**Computed density, lattice parameter a and band gap, crystals of space group P3m1 that contain sulfur**

The table below lists the density, lattice parameter a and band gap of 10 crystals of space group P3m1 that contain sulfur, which we calculate with vdW-DF-C09 in SIESTA. The mean atomic mass needs no calculation, since the formula fixes it.

```
crystal   mean atomic mass (u)  density (g/cm³)  a (Å)  band gap (eV)
ReWSe2S2                    99              8.8  3.199           0.00
Hf2TeS3                     97              6.9  3.661           0.00
Nb2TeS3                     68              5.5  3.390           0.00
Ge2TeS3                     62              4.7  3.474           0.00
CdZnS2                      60              4.5  3.962           1.35
MoSnS4                      57              4.8  3.464           0.00
ZrTiSeS3                    52              4.2  3.530           0.00
MgCdS2                      50              3.5  4.100           2.00
MgZnSeS                     50              3.7  3.991           2.07
Al4Se3S                     47              3.3  3.709           1.18
```

As a rule, where the band gap is larger, the lattice parameter a is larger too. One departure is seen for MgZnSeS, whose band gap of 2.07 eV is larger than the 2.00 eV of MgCdS2, while its lattice parameter a of 3.991 Å is smaller than the 4.100 Å of MgCdS2. At the top of the range for lattice parameter a stands MgCdS2 with 4.100 Å. At the bottom stands ReWSe2S2 with 3.199 Å.